### Computed entropy at 298 K and transverse speed of sound of crystals that contain cadmium

For 12 crystals that contain cadmium, the entropy at 298 K and transverse speed of sound were calculated with PET-OMAD-S, using UPET 0.3.1, and are given in the following table. The column of mean atomic masses does not derive from the calculations. It follows from the composition given by the formula.

| crystal | mean atomic mass (u) | entropy at 298 K (J/(K·mol of atoms)) | transverse speed of sound (km/s) |
|---|---|---|---|
| MgCdSe2 (R3m) | 74 | 39 | 1.7 |
| Cd2TeS (R3m) | 96 | 42 | 1.6 |
| CdHgS2 (R3m) | 94 | 40 | 1.6 |
| Ca2Mg3CdSb4 (Cm) | 75 | 39 | 2.4 |
| CdO (rock salt) | 64 | 29 | 2.4 |
| CaCdF4 (P4/mmm) | 38 | 26 | 2.7 |
| Ca2CdPd2 (Immm) | 81 | 40 | 2.0 |
| Ca3TlCd2 (P-3m1) | 92 | 46 | 2.0 |
| Zn2CdO3 (I-4m2) | 49 | 25 | 2.2 |
| BaCd2P2 (P-3m1) | 85 | 38 | 2.4 |
| Cd2HgS3 (P3m1) | 87 | 39 | 1.6 |
| Cd3SnS4 (P4/mmm) | 73 | 39 | 2.3 |

The highest entropy at 298 K in the table belongs to Ca3TlCd2, with 46 J/(K·mol of atoms), and the lowest to Zn2CdO3, with 25 J/(K·mol of atoms). The mean atomic mass and the entropy at 298 K tend to rise together across the table. An exception is BaCd2P2 compared with MgCdSe2. Although BaCd2P2 has the higher mean atomic mass, 85 u against 74 u, its entropy at 298 K of 38 J/(K·mol of atoms) is lower than the 39 J/(K·mol of atoms) of MgCdSe2. Likewise, Cd2HgS3 has a higher mean atomic mass than Ca2CdPd2, at 87 u compared with 81 u, but the entropy at 298 K of Cd2HgS3 (39 J/(K·mol of atoms)) is lower than that of Ca2CdPd2 (40 J/(K·mol of atoms)).